**Volume per atom and density of states near the Fermi level for a set of crystals that contain aluminium**

We calculated the volume per atom and density of states near the Fermi level of 7 crystals that contain aluminium with PBE, using VASP. The results are given in the table.

| crystal | volume per atom (Å³) | DOS within 0.2 eV of the Fermi level (states/eV per atom) |
|---|---|---|
| Al4SnC2 (R3m) | 15.8 | 0.235 |
| MnAl4Ni (I4/mmm) | 15.4 | 0.356 |
| AlBiAsP (P3m1) | 28.4 | 0.125 |
| Al3Cu3WMo (Pmm2) | 14.1 | 0.520 |
| Al4Ni3 (C2/m) | 14.5 | 0.506 |
| Al3Cu3Rh2 (P-6m2) | 14.6 | 0.436 |
| Al6NiCu (P-6m2) | 15.3 | 0.495 |

Where the density of states near the Fermi level is higher, the volume per atom is usually smaller. Al6NiCu and Al3Cu3Rh2 go against this tendency. The density of states near the Fermi level of Al6NiCu is higher (0.495 states/eV per atom against 0.436 states/eV per atom), yet its volume per atom is larger (15.3 Å³ against 14.6 Å³). The mean density of states near the Fermi level is 0.484 states/eV per atom over the 3 crystals that contain copper and 0.305 states/eV per atom over the remaining ones.